**Calculated maximum atomic spin moment and maximum gap near the Fermi level for point defects in crystals that contain aluminium**

The following data cover 13 point defects in crystals that contain aluminium. For each, the table gives the maximum atomic spin moment and maximum gap near the Fermi level, calculated with LDA in CP2K 2026.2. All structures were first relaxed with r2SCAN. Only then were the listed properties calculated, with a different method.

| crystal | crystal structure | defect | max. spin moment of an atom (μB) | max. gap near the Fermi level (eV) |
|---|---|---|---|---|
| Al5InN6 | R3 | Al vacancy (site 2 of 3), cell of 23 atoms | 0.82 | 1.9 |
| AlIn2N3 | Cm | In vacancy (site 2 of 4), cell of 35 atoms | 0.73 | 0.3 |
| YAlO3 | Pnma | 4.17% P | 0.68 | 3.4 |
| Sc2AlGaO6 | R3 | Sc vacancy (site 2 of 2), cell of 39 atoms | 0.59 | 4.0 |
| Al4GeO8 | C2/m | Al interstitial, cell of 27 atoms | 0.54 | 2.3 |
| YAl3O6 | R3 | 8.33% Ge | 0.53 | 2.8 |
| AlGaS3 | Cm | Al vacancy (4-fold site), cell of 29 atoms | 0.52 | 0.7 |
| YScAlInN4 | Cm | C-doped, cell of 32 atoms | 0.47 | 0.7 |
| ScAl2GaN4 | Pm | N interstitial, cell of 33 atoms | 0.41 | 1.8 |
| AlBN2 | P3m1 | Ge-doped, cell of 36 atoms | 0.40 | 2.0 |
| Al2CuAsSe2 | I-4m2 | Sb-doped, cell of 30 atoms | 0.34 | 0.4 |
| Al4GaInN6 | Cm | Ga interstitial, cell of 25 atoms | 0.32 | 1.0 |
| ScAlN2 | P3m1 | Se-doped, cell of 36 atoms | 0.19 | 2.6 |

Among these crystals the maximum atomic spin moment is largest for the Al vacancy in Al5InN6 and smallest for Se-doped ScAlN2, with values of 0.82 μB and 0.19 μB. For these crystals the maximum gap near the Fermi level and the maximum atomic spin moment appear unrelated, at least in any way that is clear from the table.